**Band gaps computed for crystals of space group Imm2**

Using GPAW 26.7.0 at the SCAN level, we obtain the band gaps for 8 crystals of space group Imm2. The table below summarizes them. All structures enter these calculations after a prior relaxation with r2SCAN. The column of mean atomic masses follows from the formulas and owes nothing to the calculations.

| crystal | band gap (eV) | mean atomic mass (u) |
|---|---|---|
| CuSi2P3 | 0.000 | 35 |
| Ti2SiSnO8 | 2.072 | 31 |
| Ge2Sn | 0.000 | 88 |
| Al5P4N | 0.901 | 27 |
| YScBN3 | 1.086 | 31 |
| YScAlN3 | 0.978 | 34 |
| AgSi2P3 | 0.000 | 43 |
| Hf2Ti2NbC5 | 0.000 | 61 |

The mean atomic mass and the band gap largely run against each other: where the mean atomic mass is higher, the band gap is usually smaller. Ti2SiSnO8 and Al5P4N depart from the trend. With a mean atomic mass of 31 u, Ti2SiSnO8 exceeds Al5P4N (27 u), yet the band gap of Ti2SiSnO8, 2.072 eV, is larger than that of Al5P4N, 0.901 eV.